The values in the table are the change in volume per atom and distance to the site's neighbours of 8 point defects in crystals that contain osmium, each calculated with PET-MAD-S 1.6 in UPET.

<table>
<tr><th>crystal</th><th>crystal structure</th><th>defect</th><th>change in volume (%)</th><th>mean distance to neighbours (Å)</th></tr>
<tr><td>OsB2</td><td>Pmmn</td><td>25% C</td><td>-1.905</td><td>1.624</td></tr>
<tr><td>Ba2LiOsO6</td><td>Fm-3m</td><td>W-doped, cell of 40 atoms</td><td>0.715</td><td>1.928</td></tr>
<tr><td>OsO2</td><td>P4_2/mnm</td><td>Ta-doped, cell of 24 atoms</td><td>1.918</td><td>1.998</td></tr>
<tr><td>OsAsP</td><td>Pmn2_1</td><td>Te-doped, cell of 24 atoms</td><td>1.938</td><td>2.568</td></tr>
<tr><td>OsSe2</td><td>Pa-3</td><td>Br-doped, cell of 24 atoms</td><td>0.929</td><td>2.615</td></tr>
<tr><td>AlOs2W</td><td>Heusler</td><td>Ge-doped, cell of 32 atoms</td><td>0.114</td><td>2.651</td></tr>
<tr><td>ScOs2</td><td>P6_3/mmc</td><td>Mg-doped, cell of 36 atoms</td><td>-0.207</td><td>3.067</td></tr>
<tr><td>YOs2</td><td>P6_3/mmc</td><td>25% Ca</td><td>-0.307</td><td>3.152</td></tr>
</table>

Among these crystals, Te-doped OsAsP had the largest change in volume per atom, at 1.938 %, and OsB2 with 25% C the smallest, at -1.905 %. Knowing the distance to the site's neighbours of a crystal here said little about its change in volume per atom.